**A comparison of defect formation energy and density of states near the Fermi level among point defects in crystals that contain cadmium**

Using PBEsol calculations run in VASP 6.6.1, the defect formation energy and density of states near the Fermi level were determined for 10 point defects in crystals that contain cadmium. The results are shown below.

| crystal | crystal structure | defect | defect formation energy (eV) | DOS within 0.4 eV of the Fermi level (states/eV per atom) |
|---|---|---|---|---|
| Cd2SeS | P4/mmm | S vacancy, cell of 31 atoms | 1.63 | 0.116 |
| SrCd2Sb2 | P-3m1 | Sr-on-Cd antisite, cell of 30 atoms | -0.86 | 0.033 |
| SrCd2SbP | P3m1 | P vacancy, cell of 29 atoms | 1.86 | 0.151 |
| Cd3Pd | Cu3Au type | Cd vacancy, cell of 31 atoms | 0.34 | 0.334 |
| BaCd2Sb2 | P-3m1 | H interstitial, cell of 31 atoms | 0.93 | 0.127 |
| CdAu | R-3m | Cd vacancy, cell of 31 atoms | 0.38 | 0.296 |
| La2CdPd2 | P4/mbm | Cd-on-Pd antisite, cell of 30 atoms | 1.30 | 0.674 |
| Al8Cd2NiPt | P2/m | Cd vacancy (site 2 of 2), cell of 23 atoms | 0.38 | 0.369 |
| NaScCdHg | P4mm | Sc-on-Cd antisite, cell of 32 atoms | 0.78 | 0.753 |
| Cd2Rh | P4/mmm | Rh-on-Cd antisite, −0.8% biaxial strain in the (001) plane, cell of 24 atoms | 2.10 | 0.510 |

Of the crystals listed, the Rh-on-Cd antisite in Cd2Rh has the highest defect formation energy (2.10 eV), while the lowest defect formation energy belongs to the Sr-on-Cd antisite in SrCd2Sb2 (-0.86 eV). Neither a rising nor a falling tendency of the defect formation energy with the density of states near the Fermi level can be made out in these data. The energies listed are for neutral defects, where atoms are exchanged with the pure elements.